Calculated minimum optical phonon frequency, bulk modulus and volume per atom for crystals of space group C2 that contain oxygen

Listed here are 13 crystals of space group C2 that contain oxygen with their minimum optical phonon frequency, bulk modulus and volume per atom. These are calculated values, obtained with SevenNet-l3i5 in SevenNet, not measurements.

```
crystal,min. optical phonon at Γ (cm⁻¹),bulk modulus (GPa),volume per atom (Å³)
Si2CO6,122.4,72.4,10.766
AlFeN2O8,103.0,57.7,10.948
Sc2TaNbO8,98.2,141.2,11.402
Lu2TaNbO8,97.7,153.2,12.062
Y2TaNbO8,111.2,138.4,12.715
Cu2As2O7,56.1,56.0,13.180
LaLuNb2O8,96.6,121.4,13.223
LaYNb2O8,104.9,110.5,13.576
La2TaNbO8,95.6,110.6,14.174
Au2AsPO8,78.6,25.9,15.884
Zr3Hf3O2,64.2,136.3,17.925
Ti2GeO6,67.0,15.4,18.438
Mg2Se3C2O3,43.6,26.4,20.365
```

Broadly, the volume per atom moves against the minimum optical phonon frequency: a higher minimum optical phonon frequency mostly goes with a smaller volume per atom. Compare LaYNb2O8 with Lu2TaNbO8: the minimum optical phonon frequency of LaYNb2O8 is higher (104.9 cm⁻¹ against 97.7 cm⁻¹), while its volume per atom is larger (13.576 Å³ against 12.062 Å³). This runs against the tendency. Comparing La2TaNbO8 with Cu2As2O7 gives one more exception: La2TaNbO8 has a higher minimum optical phonon frequency, 95.6 cm⁻¹ against 56.1 cm⁻¹, yet a larger volume per atom, 14.174 Å³ against 13.180 Å³. The series Sc2TaNbO8 98.2 cm⁻¹, Y2TaNbO8 111.2 cm⁻¹, La2TaNbO8 95.6 cm⁻¹ replaces one element by the next member of its group at each step. The minimum optical phonon frequency does not move the same way throughout. Of the crystals listed, Si2CO6 has the highest minimum optical phonon frequency, at 122.4 cm⁻¹, and Mg2Se3C2O3 has the lowest minimum optical phonon frequency, at 43.6 cm⁻¹. The 6 crystals that contain niobium have a mean minimum optical phonon frequency of 100.7 cm⁻¹. For the others the mean is 76.4 cm⁻¹.